**Summary of bulk modulus, density and Debye temperature across crystals of three elements**

For 16 crystals of three elements, the table lists bulk modulus, density and Debye temperature. These are calculated values, obtained with EAM in LAMMPS 22 Jul 2025.

```json
[
  {"crystal": "Al2NiPt5 (I4/mmm)", "bulk modulus (GPa)": 233, "density (g/cm³)": 15.6, "elastic Debye temperature (K)": 281.80},
  {"crystal": "Al2CoPd6 (Cm)", "bulk modulus (GPa)": 155, "density (g/cm³)": 9.4, "elastic Debye temperature (K)": 305.63},
  {"crystal": "TiPdPt2 (P4mm)", "bulk modulus (GPa)": 188, "density (g/cm³)": 14.5, "elastic Debye temperature (K)": 236.12},
  {"crystal": "AgAu2Pt3 (C2)", "bulk modulus (GPa)": 218, "density (g/cm³)": 19.3, "elastic Debye temperature (K)": 203.67},
  {"crystal": "NiPt2W (P4/mmm)", "bulk modulus (GPa)": 221, "density (g/cm³)": 18.1, "elastic Debye temperature (K)": 219.27},
  {"crystal": "NiCu3Pt2 (Cm)", "bulk modulus (GPa)": 170, "density (g/cm³)": 14.6, "elastic Debye temperature (K)": 270.85},
  {"crystal": "Cu3AgPt2 (Pm)", "bulk modulus (GPa)": 143, "density (g/cm³)": 14.1, "elastic Debye temperature (K)": 247.04},
  {"crystal": "CoPd2Pt (Cm)", "bulk modulus (GPa)": 245, "density (g/cm³)": 14.0, "elastic Debye temperature (K)": 309.95},
  {"crystal": "Fe2CoPd3 (Amm2)", "bulk modulus (GPa)": 167, "density (g/cm³)": 10.2, "elastic Debye temperature (K)": 303.47},
  {"crystal": "CoNi2Pt3 (C2/m)", "bulk modulus (GPa)": 218, "density (g/cm³)": 16.5, "elastic Debye temperature (K)": 276.23},
  {"crystal": "CoCu2Ag (R3m)", "bulk modulus (GPa)": 128, "density (g/cm³)": 9.2, "elastic Debye temperature (K)": 268.07},
  {"crystal": "Co2NiCu (P4/mmm)", "bulk modulus (GPa)": 168, "density (g/cm³)": 8.9, "elastic Debye temperature (K)": 414.51},
  {"crystal": "Co2Ni4Pt3 (C2/m)", "bulk modulus (GPa)": 203, "density (g/cm³)": 14.5, "elastic Debye temperature (K)": 292.80},
  {"crystal": "Fe14CoPd (Pm-3m)", "bulk modulus (GPa)": 176, "density (g/cm³)": 8.3, "elastic Debye temperature (K)": 444.77},
  {"crystal": "Fe8Ni3Pt (P-3m1)", "bulk modulus (GPa)": 140, "density (g/cm³)": 9.7, "elastic Debye temperature (K)": 297.90},
  {"crystal": "TiAl2Cu (R3m)", "bulk modulus (GPa)": 83, "density (g/cm³)": 4.3, "elastic Debye temperature (K)": 356.49}
]
```

The density ranges from 4.3 g/cm³ for TiAl2Cu up to 19.3 g/cm³ for AgAu2Pt3. On the whole, crystals with a higher density have a lower Debye temperature, though not without exceptions. There are exceptions, such as Al2NiPt5 compared with Cu3AgPt2. The density is higher for Al2NiPt5, at 15.6 g/cm³ rather than 14.1 g/cm³, and yet the Debye temperature is higher, at 281.80 K rather than 247.04 K. The 10 crystals that contain platinum have a mean density of 15.1 g/cm³, compared with 8.4 g/cm³ for the rest.